Calculations with PBEsol in GPAW were carried out for 13 crystals of four elements, and the resulting minimum direct gap and effective hole mass are tabulated below. Mean atomic masses are taken from the chemical formula and are not results of the calculations.

```
crystal	structure	mean atomic mass (u)	minimum direct gap (eV)	hole mass (mₑ)
Sr2PdTeO6	I4/m	50.5	1.163	1.272
Rb2SI3Br3	R3m	91.5	0.944	0.822
BaHfBi2O6	R32	83.0	0.548	0.463
InCdSbS4	I-4	68.2	1.418	0.636
Ca4SbPO	I4mm	47.0	1.252	0.332
ScInB2S6	R-3	37.4	1.618	0.614
ZnH8Br2N4	C2/m	19.3	4.363	1.701
LaInTeSe	R3m	115.1	1.345	0.227
Li2HfPbSe4	Pmm2	89.4	0.576	0.463
ScCdSbS4	I-4	58.2	1.353	0.929
ScTa2AlO8	P2	46.8	3.786	1.911
Cs2Sn2Br3Cl3	P4mm	84.9	0.696	0.148
AlInTeC	R3m	70.4	0.533	0.181
```

ScTa2AlO8 has the largest effective hole mass of the table, 1.911 mₑ, and Cs2Sn2Br3Cl3 the smallest, 0.148 mₑ. Crystals with a larger minimum direct gap tend to have a larger effective hole mass as well.

ScInB2S6 does not follow this tendency. Compared with Sr2PdTeO6, it has the larger minimum direct gap (1.618 eV against 1.163 eV), but the smaller effective hole mass (0.614 mₑ against 1.272 mₑ). The 3 crystals that contain scandium have a mean effective hole mass of 1.151 mₑ, the others one of 0.625 mₑ.

No statement on whether these crystals can be made is implied by the calculations. Some of them have not been made and exist only on paper.